## Calculated band gaps for crystals of space group P-3m1

The table lists band gaps for 9 crystals of space group P-3m1, calculated with mBJ in VASP. Structures were relaxed beforehand with r2SCAN. The column of mean atomic mass was taken from the formulas, not computed.

```
crystal	band gap (eV)	mean atomic mass (u)
Mg3P2	1.904	27
YScGa2O6	4.809	37
ScAl2BiO6	3.167	40
Mg3As2	1.558	45
MgHfIn2O6	2.984	53
Mg3Sb2	0.619	63
SrCa2Te3	2.217	92
InAu2BiO4	1.336	98
Mg3Bi2	0.344	98
```

The band gap is largest for YScGa2O6 at 4.809 eV and smallest for Mg3Bi2 at 0.344 eV. A higher mean atomic mass tends to go with a smaller band gap in this set. Compare ScAl2BiO6 with Mg3P2: mean atomic mass 40 u and 27 u, band gap 3.167 eV and 1.904 eV. Here the higher mean atomic mass comes with the larger band gap. Another case is SrCa2Te3 against Mg3As2. The mean atomic mass is 92 u for SrCa2Te3 and 45 u for Mg3As2, so SrCa2Te3 has the higher mean atomic mass. Its band gap, however, is larger, at 2.217 eV compared with 1.558 eV for Mg3As2.